## Crystals of four elements, with calculated Poisson's ratio, elastic constant C13 and density

For 8 crystals of four elements, the Poisson's ratio, elastic constant C13 and density were calculated with MACE-MPA-0, using MACE. The results are given in the following table. Mean atomic masses follow from the formulas alone and are not part of the computed results.

```
crystal              Poisson's ratio  C13 (GPa)  mean atomic mass (u)  density (g/cm³)
ScAlCu2O4 (P-3m1)             0.3374       87.5                    33            4.646
Si5Ge2PbC4 (R3)               0.3272       66.5                    45            5.009
Co2NiRuSi8 (P4/mmm)           0.3818      166.1                    42            5.123
Sr2ZrRuO6 (P4/mmm)            0.2951       90.9                    46            5.584
CdSnTeS (R3m)                 0.3942       21.1                    98            5.984
InCuGe2O6 (R3)                0.3150       71.9                    42            6.211
YSc2In2N5 (R-3m)              0.2529       81.3                    48            6.244
Ta3Nb2VN6 (P3)                0.3569      170.7                    72           10.782
```

The highest Poisson's ratio in the table is that of CdSnTeS, at 0.3942, and the lowest is that of YSc2In2N5, at 0.2529. The Poisson's ratio does not follow the density in any evident way here.